**The volume per atom, density and lattice parameter b of crystals of space group Pmmm**

Below are calculated volume per atom, density and lattice parameter b for 8 crystals of space group Pmmm. The calculations used PET-MAD-S 1.6+D3(BJ) and ran in UPET.

\begin{tabular}{lrrr}
\hline
crystal & volume per atom (Å³) & density (g/cm³) & b (Å) \\
\hline
YScInN3 & 12.778 & 6.3 & 4.699 \\
SiGeSn2O8 & 10.345 & 6.2 & 6.372 \\
YScGaN3 & 11.836 & 5.7 & 4.659 \\
Sc3InN4 & 11.496 & 5.5 & 4.521 \\
Zr2SiGeO8 & 10.814 & 5.3 & 6.475 \\
YScAlN3 & 11.457 & 4.9 & 4.613 \\
Sc4AlGaN6 & 10.427 & 4.8 & 4.438 \\
K2SnPbICl5 & 36.752 & 3.2 & 6.035 \\
\hline
\end{tabular}

At the top for lattice parameter b stands Zr2SiGeO8, with 6.475 Å. At the bottom stands Sc4AlGaN6, with 4.438 Å. The density and the lattice parameter b vary here without a clear connection. Similar density does not mean similar lattice parameter b. YScInN3 and SiGeSn2O8 show this, with a density of 6.3 g/cm³ and 6.2 g/cm³ but a lattice parameter b of 4.699 Å and 6.372 Å. The lattice parameter b climbs steadily in the series YScAlN3 4.613 Å, YScGaN3 4.659 Å, YScInN3 4.699 Å. Each step replaces one element with the next one down the same group. Group the crystals by whether they contain scandium. The 5 that do have a mean lattice parameter b of 4.586 Å. The others have 6.294 Å.